The table lists 12 single layers that contain chlorine with their ionisation energy, electron affinity and band gap. All values were calculated with HSE06@PBE in GPAW. Before these calculations, all structures were relaxed with PBE.

| crystal | ionisation energy (eV) | electron affinity (eV) | band gap (eV) |
|---|---|---|---|
| InCl | 5.761 | 2.251 | 3.510 |
| Al2NCl | 5.986 | 2.550 | 3.436 |
| Ga2NCl | 6.349 | 3.229 | 3.120 |
| CdSnCl4 | 7.454 | 3.518 | 3.936 |
| ZnCd2Cl6 | 8.912 | 3.603 | 5.309 |
| CaCdCl4 | 9.031 | 3.652 | 5.380 |
| CdSn2PbCl8 | 7.478 | 3.838 | 3.640 |
| PbCl2 | 8.062 | 4.054 | 4.008 |
| SnPbCl4 | 7.441 | 4.095 | 3.347 |
| SnCl2 | 7.390 | 4.148 | 3.242 |
| In2NCl | 6.080 | 4.385 | 1.695 |
| Zn3Si2GeCl18 | 8.625 | 4.901 | 3.724 |

The largest band gap in the table belongs to CaCdCl4, at 5.380 eV. The smallest belongs to In2NCl, at 1.695 eV. The ionisation energy mostly rises with the band gap. Crystals with a larger band gap usually show a higher ionisation energy. Against the trend, the ionisation energy of InCl is lower than that of Ga2NCl, at 5.761 eV against 6.349 eV. This holds although the band gap of InCl is larger, at 3.510 eV against 3.120 eV. For the 4 crystals that contain cadmium, the band gap averages 4.566 eV. For all others it averages 3.260 eV.